Table: density of states near the Fermi level and mean nearest-neighbour distance for crystals of space group P3m1

The table below lists the density of states near the Fermi level and mean nearest-neighbour distance of 9 crystals of space group P3m1, calculated with rev-vdW-DF2 in VASP. The mean atomic mass is listed for reference. It was not computed. It is fixed by the formula.

| crystal | DOS within 0.2 eV of the Fermi level (states/eV per atom) | mean nearest-neighbour distance (Å) | mean atomic mass (u) |
|---|---|---|---|
| SiPb4C3 | 0.31 | 2.269 | 112 |
| PtWSnS6 | 0.17 | 2.468 | 77 |
| InB2AsN2 | 0.13 | 1.829 | 40 |
| GePbC2 | 0.27 | 2.056 | 76 |
| NbMoTe2Se2 | 0.58 | 2.642 | 100 |
| TiTaTe2Se2 | 0.68 | 2.656 | 107 |
| GePbSeC | 0.35 | 2.214 | 93 |
| SiSbBr | 0.35 | 2.753 | 77 |
| PtMo2Te4Se2 | 0.46 | 2.654 | 117 |

In this set, SiSbBr has the largest mean nearest-neighbour distance: 2.753 Å. InB2AsN2 lies at the other end, with 1.829 Å. The mean nearest-neighbour distance and the density of states near the Fermi level tend to rise together in this table. A crystal with a larger mean nearest-neighbour distance will most often have a higher density of states near the Fermi level. A few may break the pattern. The trend does not hold for every pair. Compare SiSbBr with NbMoTe2Se2. The mean nearest-neighbour distance of SiSbBr is 2.753 Å, that of NbMoTe2Se2 is 2.642 Å. But the density of states near the Fermi level of SiSbBr is lower, at 0.35 states/eV per atom against 0.58 states/eV per atom.